For 18 films that contain silicon we tabulate the work function and density of states near the Fermi level. These are computed results, obtained with PBEsol using SIESTA 5.4.2. Before these calculations, the structures were relaxed using r2SCAN, which is not the method used for the values here.

```
crystal	crystal structure	film	work function (eV)	DOS within 0.2 eV of the Fermi level (states/eV per atom)
Ti2NiPtSi2(100)	Pmn2_1	7.4 Å	4.313	0.799
HfSi(100)	Pnma	6.8 Å	2.533	0.453
TiNbSi2Ge2(100)	C2	4.3 Å	4.242	0.513
CaSi2(11-20)	R-3m	3.9 Å	3.348	0.479
ZrHfCo4Si4(010)	C2/m	7.4 Å	4.365	1.034
NiSi2(311)	fluorite	4.9 Å	4.711	0.424
Ni2MoSi3(11-20)	R3m	5.6 Å	4.414	0.802
TiNiSiGe(100)	Pmn2_1	5.8 Å	4.351	0.782
V2SiC(11-20)	R-3m	8.6 Å	3.972	0.745
LaPt2Si2(110)	P4/nmm	4.3 Å	3.739	0.657
PdPtSi2(010)	Pmn2_1	11.1 Å	4.820	0.293
Ru2Si(100)	Pnma	10.5 Å	4.282	0.866
W2MoSi4Ge2(100)	Fmm2	4.6 Å	4.643	0.645
Ti3MoSi2C6(100)	C2	4.8 Å	4.061	0.338
Si5C3(11-20)	P3m1	7.9 Å	4.745	0.213
ZrTiSi4(001)	C2/m	14.4 Å	4.084	0.261
HfTiSi3Ge(100)	C2	4.3 Å	4.042	0.517
NiPdSi2(010)	Pmn2_1	5.4 Å	4.876	0.666
```

In this table there is no clear relation between the density of states near the Fermi level and the work function. The highest density of states near the Fermi level in the table belongs to ZrHfCo4Si4(010), at 1.034 states/eV per atom, and the lowest to Si5C3(11-20), at 0.213 states/eV per atom. The crystals LaPt2Si2(110) and NiPdSi2(010) have nearly the same density of states near the Fermi level (0.657 states/eV per atom and 0.666 states/eV per atom) but clearly different work functions (3.739 eV and 4.876 eV).